Computed change in volume per atom and density of states near the Fermi level for point defects in crystals that contain titanium

Below are calculated values for 15 point defects in crystals that contain titanium. The table gives the change in volume per atom and density of states near the Fermi level, computed with LAK in VASP.

```
crystal,crystal structure,defect,change in volume (%),DOS within 0.4 eV of the Fermi level (states/eV per atom)
TiSi2,Fddd,25% Ga,4.8,0.47
HfTi4N5,C2/m,"S-doped, cell of 30 atoms",3.8,0.41
TiAs,P6_3/mmc,"Sb-doped, cell of 32 atoms",1.8,0.56
Ti3GeC2,P6_3/mmc,16.7% Sn,1.4,0.31
TiN,I4/mmm,"25% C, −0.75% biaxial strain in the (001) plane",1.1,0.30
Ti6Al16Ir7,Fm-3m,"Zr-doped, cell of 29 atoms",0.8,0.44
Hf2Ti3N5,I4/mmm,20% O,0.4,0.41
TiAl3NiPt,Amm2,25% Mg,0.3,0.48
Ti4C3N,Pm-3m,"O-doped, cell of 32 atoms",0.2,0.23
TiMoN2,P-6m2,"25% C, +0.8% biaxial strain in the (0001) plane",0.2,0.42
Ti2Sn,P6_3/mmc,25% Sb,-0.4,0.92
TiNb2C3,P-3m1,16.7% N,-0.4,0.37
ZrTiSi4,F222,25% Hf,-0.6,0.32
Zr2HfTiN4,R3m,12.5% Ta,-0.9,0.35
Hf2TiN3,Immm,25% Ta,-1.3,0.37
```

Ti2Sn with 25% Sb has the highest density of states near the Fermi level in the table, 0.92 states/eV per atom. O-doped Ti4C3N has the lowest, 0.23 states/eV per atom. The data give no clear trend between the density of states near the Fermi level and the change in volume per atom. The 3 crystals that contain carbon have a mean density of states near the Fermi level of 0.30 states/eV per atom. The others have a mean of 0.45 states/eV per atom.